Using VASP 6.6.1 at the PBE+D3 level, we have calculated the ionisation energy, minimum direct gap and electron affinity of 7 films that contain carbon, and the table below sets them side by side. The starting point for these calculations was a set of structures already relaxed with PBE.

| crystal | crystal structure | film | ionisation energy (eV) | minimum direct gap (eV) | electron affinity (eV) |
|---|---|---|---|---|---|
| Si3SnC4(11-20) | P3m1 | 8.1 Å | 4.9 | 0.33 | 4.7 |
| Si2GeC(11-20) | R3m | 3.6 Å | 5.0 | 1.07 | 4.1 |
| Si2PbC3(100) | Imm2 | 9.8 Å | 5.0 | 0.55 | 4.8 |
| Si3C(11-20) | R3m | 3.4 Å | 5.0 | 1.07 | 4.2 |
| Si4GeC3(010) | Cm | 8.1 Å | 4.8 | 0.83 | 4.2 |
| SiC(110) | zinc blende | 6.2 Å, H-capped | 5.2 | 2.46 | 2.7 |
| SiCO4(110) | C222_1 | 9.0 Å | 9.0 | 4.79 | 4.3 |

In most cases, a crystal with a higher ionisation energy also has a larger minimum direct gap, though this should be read as a tendency rather than a strict rule. The tendency does not hold for Si3SnC4(11-20) and Si4GeC3(010). With a higher ionisation energy (4.9 eV against 4.8 eV), Si3SnC4(11-20) still has a smaller minimum direct gap (0.33 eV against 0.83 eV). The minimum direct gap ranges from 0.33 eV for Si3SnC4(11-20) up to 4.79 eV for SiCO4(110).